Calculated values of maximum gap near the Fermi level and maximum shift of a host atom are given below for 14 point defects in crystals that contain nitrogen. All calculations used PBEsol and were run in VASP 6.6.1.

| crystal | crystal structure | defect | max. gap near the Fermi level (eV) | max. shift of a host atom (Å) |
|---|---|---|---|---|
| GaIn3N4 | P3m1 | N vacancy (site 3 of 4), cell of 31 atoms | 0.68 | 0.333 |
| Sc2GaN3 | P-3m1 | Li interstitial, −0.5% biaxial strain in the (0001) plane, cell of 25 atoms | 0.74 | 0.230 |
| YScAl2N4 | P2/m | Sc-on-Al antisite (site 2 of 2), cell of 32 atoms | 0.42 | 0.077 |
| Mg4HfN4 | P-43m | Mg interstitial, cell of 37 atoms | 1.61 | 2.419 |
| Al2Ga9InN12 | Cm | N vacancy (site 1 of 8), cell of 23 atoms | 2.30 | 0.324 |
| Al2GaN3 | Cm | N vacancy (site 4 of 6), cell of 23 atoms | 2.44 | 0.030 |
| YSc3InN5 | Cm | N vacancy (next to 4 Sc and 2 Y), cell of 29 atoms | 0.82 | 0.127 |
| NaH2N | Fddd | Na interstitial, cell of 33 atoms | 1.62 | 1.095 |
| ScAlIn2N4 | R-3m | N interstitial, cell of 33 atoms | 0.62 | 0.589 |
| Zn4Si3GeN8 | P1 | N vacancy (site 2 of 8), cell of 31 atoms | 1.73 | 0.168 |
| GaN | zinc blende | H interstitial, cell of 33 atoms | 1.69 | 0.183 |
| GaAlN2 | P3m1 | N interstitial, cell of 49 atoms | 1.53 | 0.703 |
| Sc3GaN4 | Pmmm | N vacancy (site 2 of 3), cell of 31 atoms | 0.24 | 0.093 |
| MgGa2GeN4 | Pmm2 | Ga-on-Mg antisite, cell of 32 atoms | 1.05 | 0.105 |

In this table there is no clear relationship between maximum shift of a host atom and maximum gap near the Fermi level. The largest maximum gap near the Fermi level belongs to the N vacancy in Al2GaN3 (2.44 eV) and the smallest to the N vacancy in Sc3GaN4 (0.24 eV). Splitting the table, the 5 crystals that contain scandium give a mean maximum gap near the Fermi level of 0.57 eV and the others 1.63 eV.